Work function, mean nearest-neighbour distance, band gap and surface energy of films that contain oxygen

The table lists the work function, mean nearest-neighbour distance, band gap and surface energy of 16 films that contain oxygen, calculated with PBEsol in the unnamed code.

| crystal | crystal structure | film | work function (eV) | mean nearest-neighbour distance (Å) | band gap (eV) | surface energy (J/m²) |
|---|---|---|---|---|---|---|
| VO2(101) | P4_2/mnm | 9.5 Å | 4.9 | 1.7897 | 0.0 | 1.0 |
| Ca4Bi2O(100) | I4/mmm | 7.0 Å | 3.6 | 2.6774 | 0.0 | 0.9 |
| BiFeO3(11-20) | R3c | 8.2 Å | 4.7 | 1.9593 | 0.0 | 0.8 |
| Ba2CuO3(100) | Immm | 7.5 Å | 1.9 | 2.1038 | 0.0 | 1.0 |
| Ba2Cu3O5(100) | Cmmm | 4.0 Å | 4.1 | 1.9990 | 0.0 | 0.8 |
| NaCoO2(11-20) | R-3m | 5.8 Å | 3.4 | 1.9569 | 0.0 | 1.7 |
| Y2BiO2(101) | I4/mmm | 11.1 Å | 2.3 | 2.3836 | 0.0 | 1.0 |
| WO2(001) | rutile | 6.7 Å | 4.1 | 1.9242 | 0.0 | 1.9 |
| ZrTi2N2O(110) | I4mm | 4.4 Å | 2.6 | 2.0971 | 0.0 | 1.3 |
| TiVO4(100) | P-42_1m | 6.8 Å | 5.4 | 1.8192 | 0.0 | 0.8 |
| TiWO4(100) | I-4m2 | 7.8 Å | 3.9 | 1.8839 | 0.0 | 1.0 |
| RuO2(001) | rutile | 15.5 Å | 4.4 | 1.9062 | 0.0 | 2.0 |
| Sr2Ca2BiSbO(100) | I4mm | 11.9 Å | 3.2 | 2.7243 | 0.0 | 0.9 |
| NbO(110) | Pm-3m | 13.8 Å | 3.4 | 2.0681 | 0.0 | 2.4 |
| ZrO(10-10) | P-62m | 12.1 Å | 3.6 | 2.1706 | 0.0 | 2.4 |
| NbVO4(100) | Imm2 | 7.9 Å | 4.1 | 1.8335 | 0.0 | 0.6 |

A larger mean nearest-neighbour distance tends to come with a smaller work function. Ca4Bi2O(100) and ZrTi2N2O(110) go against this. Ca4Bi2O(100) has the larger mean nearest-neighbour distance (2.6774 Å against 2.0971 Å), yet its work function, 3.6 eV, is larger than that of ZrTi2N2O(110), 2.6 eV. Similar mean nearest-neighbour distance does not mean similar work function: Ba2CuO3(100) and NbO(110) have mean nearest-neighbour distances of 2.1038 Å and 2.0681 Å, yet work functions of 1.9 eV and 3.4 eV. No crystal in the table exceeds the mean nearest-neighbour distance of Sr2Ca2BiSbO(100), 2.7243 Å, and none falls below that of VO2(101), 1.7897 Å.